The density, formation energy and volume per atom of crystals that contain niobium

This table brings together 20 crystals that contain niobium and reports their density, formation energy and volume per atom, which we compute with AM05 in VASP.

<table>
<tr><th>crystal</th><th>density (g/cm³)</th><th>formation energy (eV/atom)</th><th>volume per atom (Å³)</th></tr>
<tr><td>TaNbGaCo3 (P-6m2)</td><td>11.317</td><td>-0.329</td><td>12.73</td></tr>
<tr><td>NbCo2Mo (Cmmm)</td><td>9.846</td><td>-0.036</td><td>12.93</td></tr>
<tr><td>NbAlCu2 (P4/mmm)</td><td>7.491</td><td>-0.124</td><td>13.69</td></tr>
<tr><td>NbWMo2Si4Ge4 (P1)</td><td>8.442</td><td>-0.400</td><td>14.29</td></tr>
<tr><td>NbNiSi (half-Heusler)</td><td>6.733</td><td>-0.412</td><td>14.77</td></tr>
<tr><td>NbP (I4_1md)</td><td>6.663</td><td>-1.106</td><td>15.44</td></tr>
<tr><td>Nb3W5 (Im-3m)</td><td>15.355</td><td>-0.063</td><td>16.19</td></tr>
<tr><td>NbMo (CsCl type)</td><td>9.661</td><td>-0.127</td><td>16.23</td></tr>
<tr><td>Ta3NbWMo3 (Cmm2)</td><td>14.094</td><td>-0.079</td><td>16.31</td></tr>
<tr><td>TaNbMo (P3m1)</td><td>12.288</td><td>-0.085</td><td>16.66</td></tr>
<tr><td>Nb3W (Fm-3m)</td><td>11.401</td><td>-0.033</td><td>16.84</td></tr>
<tr><td>Nb2VSn (Ama2)</td><td>8.571</td><td>-0.157</td><td>17.22</td></tr>
<tr><td>Nb6GaPb (Pm-3)</td><td>9.693</td><td>-0.052</td><td>17.87</td></tr>
<tr><td>Nb6BiSb (Pm-3)</td><td>10.116</td><td>-0.200</td><td>18.22</td></tr>
<tr><td>NbP (P6_3/mmc)</td><td>5.476</td><td>-0.570</td><td>18.78</td></tr>
<tr><td>TaNbSe8 (P422)</td><td>6.755</td><td>-0.553</td><td>22.26</td></tr>
<tr><td>NbPSe4 (Cmmm)</td><td>5.388</td><td>-0.179</td><td>22.59</td></tr>
<tr><td>NbAsSe4 (Cmmm)</td><td>5.534</td><td>-0.231</td><td>24.19</td></tr>
<tr><td>NbBiSe4 (Cmmm)</td><td>6.155</td><td>-0.314</td><td>27.78</td></tr>
<tr><td>TaNbTe8 (P422)</td><td>7.419</td><td>-0.311</td><td>28.98</td></tr>
</table>

As a rule, the crystals with the higher formation energy also show the higher density. One exception involves NbAlCu2 and TaNbGaCo3. Although NbAlCu2 has the higher formation energy, with -0.124 eV/atom against -0.329 eV/atom, its density of 7.491 g/cm³ is lower than that of TaNbGaCo3, 11.317 g/cm³. Of the crystals in the table, 4 contain tungsten. Their mean density is 12.323 g/cm³, against 8.069 g/cm³ for the remainder. Of all entries, Nb3W5 shows the highest density (15.355 g/cm³), while NbPSe4 shows the lowest (5.388 g/cm³).

Calculations of this kind do not show whether all of these crystals can be made, and some of them exist only on paper.